For 11 crystals of space group Cm, shear modulus, Debye temperature and maximum zone-centre phonon frequency without LO shift were calculated with PET-OMAD-S in UPET, and the table gives the results.

<table>
<tr><th>crystal</th><th>shear modulus (GPa)</th><th>elastic Debye temperature (K)</th><th>max. phonon at Γ, no LO shift (cm⁻¹)</th></tr>
<tr><td>Pb4IBr7</td><td>5.7</td><td>100.6</td><td>138</td></tr>
<tr><td>SiPb2C</td><td>14.9</td><td>157.2</td><td>753</td></tr>
<tr><td>Cu2HgGeTeSeS2</td><td>21.5</td><td>220.5</td><td>316</td></tr>
<tr><td>Mg4TeSe2S</td><td>13.9</td><td>233.1</td><td>324</td></tr>
<tr><td>Zn6Se5S</td><td>28.9</td><td>281.0</td><td>295</td></tr>
<tr><td>Al2InAsP2</td><td>35.0</td><td>359.4</td><td>431</td></tr>
<tr><td>Ga6AsP5</td><td>44.0</td><td>383.2</td><td>367</td></tr>
<tr><td>Al6AsP5</td><td>41.5</td><td>481.4</td><td>438</td></tr>
<tr><td>YScAl4N6</td><td>77.0</td><td>657.5</td><td>752</td></tr>
<tr><td>Y3Sc2Al3N8</td><td>107.7</td><td>680.9</td><td>688</td></tr>
<tr><td>B6AsP5</td><td>127.5</td><td>875.7</td><td>789</td></tr>
</table>

Shear modulus and maximum zone-centre phonon frequency without LO shift tend to rise together in this table. Ga6AsP5 and SiPb2C go against this tendency. The shear modulus of Ga6AsP5 is 44.0 GPa and that of SiPb2C is 14.9 GPa, but the maximum zone-centre phonon frequency without LO shift of Ga6AsP5, 367 cm⁻¹, is lower than that of SiPb2C, 753 cm⁻¹.

Calculations of this kind do not establish that all of these crystals can be made. Some exist only on paper.